# Calculated change in volume per atom and distance to the site's neighbours for point defects in crystals that contain tantalum

We take 12 point defects in crystals that contain tantalum and compare their change in volume per atom and distance to the site's neighbours, calculated with PBEsol using the unnamed plane-wave code.

```
crystal,crystal structure,defect,change in volume (%),mean distance to neighbours (Å)
Ta2GaC,P6_3/mmc,"Sn-doped, cell of 32 atoms",1.23,2.9809
Li2TaNbO6,R3,"Ti-doped, cell of 40 atoms",-0.45,1.9724
Ta5Si3,I4/mcm,"In-doped, cell of 32 atoms",1.59,2.8416
Ta2Nb4C3,Cm,"Mo-doped, cell of 27 atoms",-0.67,2.1422
TaC,rock salt,"Re-doped, cell of 32 atoms",-0.63,2.2077
Ta2NbW5,P2/m,25% Hf,0.81,2.7972
TaNb3Al12,P2/m,"Ni-doped, cell of 32 atoms",-0.59,2.7727
Ta2CN,Cmc2_1,"S-doped, cell of 32 atoms",2.55,2.3651
Ta,bcc,"Ba-doped, cell of 32 atoms",1.71,2.9462
TaSi4C5,P3m1,"Ga-doped, cell of 40 atoms",-0.87,2.0291
Ta2O5,Pmmn,12.5% Ce,-0.58,2.3613
TaB2,P6/mmm,"Hf-doped, cell of 24 atoms",0.82,2.4392
```

The largest change in volume per atom belongs to S-doped Ta2CN, at 2.55 %, and the smallest change in volume per atom to Ga-doped TaSi4C5, at −0.87 %. Sort by distance to the site's neighbours and the change in volume per atom mostly climbs along, though a few crystals step out of line. Compare Sn-doped Ta2GaC and S-doped Ta2CN. The distance to the site's neighbours of Sn-doped Ta2GaC is larger (2.9809 Å against 2.3651 Å), but its change in volume per atom is smaller (1.23 % against 2.55 %). Same distance to the site's neighbours roughly, 2.7972 Å for Ta2NbW5 with 25% Hf and 2.7727 Å for Ni-doped TaNb3Al12, but a clear gap in change in volume per atom, 0.81 % against −0.59 %.